Calculated formation energy and volume per atom of crystals of space group P3m1

Calculations with MACE-MPA-0+D3(BJ) in MACE provide the formation energy and volume per atom of the 13 crystals of space group P3m1 gathered in the table below. Unlike the other columns, the mean atomic mass requires no calculation of this kind, since it is fixed by the formula alone.

| crystal | mean atomic mass (u) | formation energy (eV/atom) | volume per atom (Å³) |
|---|---|---|---|
| ZrSi3O8 | 25.29 | -2.932 | 20.1 |
| Si3SnO8 | 27.58 | -2.489 | 19.6 |
| Al5InN6 | 27.81 | -1.250 | 11.2 |
| SiGe3O8 | 31.16 | -1.984 | 20.1 |
| TiSn2SeS5 | 58.28 | -0.769 | 21.7 |
| Ba3SrTaNbO9 | 61.16 | -3.133 | 15.8 |
| Al6In2Te2Se3S3 | 61.24 | -0.545 | 26.4 |
| Ga2In2Se3S | 79.76 | -0.548 | 26.7 |
| Al5InSb6 | 81.69 | -0.069 | 29.8 |
| ZrAsBr | 82.02 | -1.008 | 25.5 |
| GaInSe2 | 85.62 | -0.531 | 27.3 |
| GaIn3Te2S2 | 91.69 | -0.390 | 29.6 |
| Cd4Pb2SeS5 | 91.94 | -0.547 | 29.0 |

Among these crystals the volume per atom is largest for Al5InSb6, at 29.8 Å³, and smallest for Al5InN6, at 11.2 Å³. Comparing the volume per atom with the formation energy, one finds that the two mostly rise together, a larger volume per atom going with a higher formation energy in most of the table. Compare ZrSi3O8 and Al5InN6. Although the volume per atom of ZrSi3O8 is larger (20.1 Å³ against 11.2 Å³), its formation energy (-2.932 eV/atom) is lower than the -1.250 eV/atom of Al5InN6. The 4 crystals that contain oxygen have a mean volume per atom of 18.9 Å³, whereas the others average 25.2 Å³.